## Point defects in crystals that contain tellurium, gap between filled and empty levels and defect formation energy

Data: gap between filled and empty levels and defect formation energy of 10 point defects in crystals that contain tellurium, each value calculated in Quantum ESPRESSO with LDA.

```
crystal     crystal structure                                            defect  gap between filled and empty levels (eV)  defect formation energy (eV)
Cd7Te2S5                  R3m         S vacancy (site 2 of 5), cell of 41 atoms                                      0.00                          2.66
CdHgTeSe                 P3m1               Hg-on-Cd antisite, cell of 36 atoms                                      0.00                          0.55
CdTe              zinc blende                      Te vacancy, cell of 31 atoms                                      0.99                          2.25
MgTe              zinc blende                 Li interstitial, cell of 33 atoms                                      0.00                          0.51
GeSb2Te3Se                  –               Se vacancy, sheet, cell of 27 atoms                                      0.14                          1.75
Sb4Te3S3                 C2/m        Te vacancy (3-fold site), cell of 29 atoms                                      0.27                          1.34
BaTe                rock salt                  H interstitial, cell of 33 atoms                                      0.21                          1.32
GeBiSbTe4                   –               Ge vacancy, sheet, cell of 27 atoms                                      0.00                          1.47
Ge2TeS                     Cm                       S vacancy, cell of 35 atoms                                      0.00                          2.39
BiSb3Te4S2                 Cm  Te-on-S antisite (3-fold site), cell of 30 atoms                                      0.12                          0.32
```

In this table, the gap between filled and empty levels and the defect formation energy show no clear relation.